Calculated values for crystals of four elements, volume per atom and formation energy

For 10 crystals of four elements we calculated the volume per atom and formation energy with PBEsol, using VASP 6.6.1. The results are collected in the table below.

| crystal | structure | volume per atom (Å³) | formation energy (eV/atom) |
|---|---|---|---|
| AgCSN | R3m | 21.6 | 0.258 |
| Zn2InCd3Pt2 | I4mm | 17.5 | -0.163 |
| Zn2SnTeSe2 | P-3m1 | 22.2 | -0.340 |
| Cd3TeSeS | I4mm | 23.4 | -0.377 |
| Cd6Sn2TeSe7 | Pm | 23.9 | -0.450 |
| Sc3Ta3Ga2N2 | Amm2 | 15.1 | -0.956 |
| CdCuGeO4 | Pmc2_1 | 11.0 | -1.186 |
| Cs2ZnPbBr6 | P4/mmm | 35.1 | -1.347 |
| Cs2CdHgCl6 | Fm-3m | 28.8 | -1.377 |
| ZrHfNb2O8 | Amm2 | 10.6 | -3.015 |

The volume per atom spans a range from 10.6 Å³ for ZrHfNb2O8 up to 35.1 Å³ for Cs2ZnPbBr6. No clear trend links volume per atom to formation energy in this set of crystals.

The calculations cover structures regardless of whether they can be made. Some of these crystals exist only on paper.